The volume per atom and density shown here for 13 crystals of space group R-3c that contain oxygen were obtained by calculation, with PET-MAD-S 1.6 as the method and UPET as the program.

```
crystal   volume per atom (Å³)  density (g/cm³)
LiOsO3                     9.7             8.36
LiTaO3                    10.6             7.40
WO3                       13.3             7.26
SeO3                       9.4             5.58
Sr3Mo2O9                  13.2             5.39
YAlO3                     10.1             5.38
CdCO3                     11.5             4.98
LiMoO3                    10.2             4.93
NaMoO3                    11.4             4.86
Cs6Br4O                   43.2             3.96
Rb6Br4O                   37.4             3.43
MgCO3                      9.3             3.02
LiNO3                      9.5             2.41
```

The volume per atom and the density do not appear to be connected in any evident way here. We use the fact that density is the mean atomic mass over the volume per atom. Taking the mass in u and the volume in Å³, the density in g/cm³ is this ratio multiplied by 1.6605.